**Crystals that contain vanadium: calculated net spin moment per atom and band gap on the k-point mesh**

I ran r2SCAN calculations in VASP for 11 crystals that contain vanadium, and the table gives the net spin moment per atom and band gap on the k-point mesh that came out of them. The crystal structures used here had already been relaxed with PBE+U. Zero stands for any gap under 0.1 eV. The mean atomic mass is given by the formula and does not depend on the calculations.

```
crystal	net moment per atom (μB)	mean atomic mass (u)	gap on the k-point mesh (eV)
V2Al2In2O9 (Pbam)	0.1	35.3	0.28
VCdF5 (Cmcm)	0.3	36.9	0.79
La3VGa5O14 (P321)	0.0	45.2	0.39
KVRe2O8 (P-3m1)	0.3	49.2	0.00
Li5VF8 (Cmmm)	0.1	17.0	1.08
KVW2O9 (Cmmm)	0.0	46.3	0.37
VCuP2O8 (P2_1/m)	0.0	25.4	0.82
VMn3Cu4O8 (C2/m)	0.9	37.4	0.00
VSeO4 (P2_1/c)	0.2	32.3	0.96
SrV4O10 (P-1)	0.1	30.1	0.84
VSbO4 (I4_1md)	0.3	39.4	0.00
```

I find almost the same mean atomic mass for VCdF5 and VMn3Cu4O8, 36.9 u against 37.4 u, while the band gap on the k-point mesh differs clearly: 0.79 eV against 0.00 eV. A higher mean atomic mass usually goes with a smaller band gap on the k-point mesh here. The tendency does not hold for KVW2O9 and VMn3Cu4O8. The mean atomic mass of KVW2O9 is 46.3 u and that of VMn3Cu4O8 is 37.4 u, but the band gap on the k-point mesh of KVW2O9, 0.37 eV, is larger than the 0.00 eV of VMn3Cu4O8.